The following table contains the band gaps of 9 crystals that contain oxygen. These values were obtained by calculation with B3LYP+D3(BJ), run in the unnamed plane-wave code. The structures used here had previously been relaxed with PBE. Unlike the other columns, the mean atomic mass was taken from the formula rather than calculated.

| crystal | structure | band gap (eV) | mean atomic mass (u) |
|---|---|---|---|
| HfSiO4 | I4_1/amd | 7.46 | 45.1 |
| HfTi2SnO8 | I-4 | 4.14 | 43.4 |
| ZrHf2Ti4SnO16 | C2 | 4.65 | 42.3 |
| Ge2N2O | Cmc2_1 | 4.32 | 37.9 |
| ZrHfSi2O8 | I-4m2 | 6.75 | 37.8 |
| ScGaO3 | R32 | 5.72 | 32.5 |
| ZrSiO4 | I4_1/amd | 6.64 | 30.6 |
| Li2PdO2 | Immm | 3.41 | 30.5 |
| Si2N2O | Cmc2_1 | 6.77 | 20.0 |

No clear relation between the band gap and the mean atomic mass was apparent in this table. The 4 crystals that contain silicon had a mean band gap of 6.90 eV, compared with 4.45 eV for the others.